# Computed volume per atom, formation energy, minimum optical phonon frequency and maximum zone-centre phonon frequency without LO shift of crystals that contain hafnium

The data set covers 11 crystals that contain hafnium. For each crystal it gives volume per atom, formation energy, minimum optical phonon frequency and maximum zone-centre phonon frequency without LO shift, calculated with SevenNet-0 using SevenNet 0.13.0.

```
crystal     structure  volume per atom (Å³)  formation energy (eV/atom)  min. optical phonon at Γ (cm⁻¹)  max. phonon at Γ, no LO shift (cm⁻¹)
HfTiTaN3         Imm2                 10.75                       -1.55                            -49.2                                 469.7
ZrHfTi2N4        P4mm                 10.90                       -1.76                             98.9                                 605.7
Hf2TiNbN4        Cmmm                 11.13                       -1.59                            -80.5                                 491.7
BaHfTi2O6      P4/mmm                 12.22                       -2.77                           -183.8                                 799.3
HfSiC2         Pmc2_1                 12.80                       -0.26                             75.0                                 769.8
ZrHfCo4Ni4       Cmmm                 13.32                       -0.12                            -60.9                                 364.6
KSrHf2O6       P4/mmm                 14.37                       -2.98                            -61.4                                 707.1
BaHf2PbO6       I-42m                 14.51                       -3.01                            -61.8                                 775.9
SrZrHfPbO6      F-43m                 14.56                       -2.91                           -165.7                                 819.8
Zr2HfWSi4          Pm                 16.76                       -0.71                             89.1                                 392.1
HfPt5           F-43m                 16.86                       -0.55                            -69.6                                 261.9
```

The volumes per atom and the minimum optical phonon frequencies in this table are not clearly related. In the phonon table, imaginary frequencies are listed with a minus sign. Any entry of this kind means the structure is not stable in this form.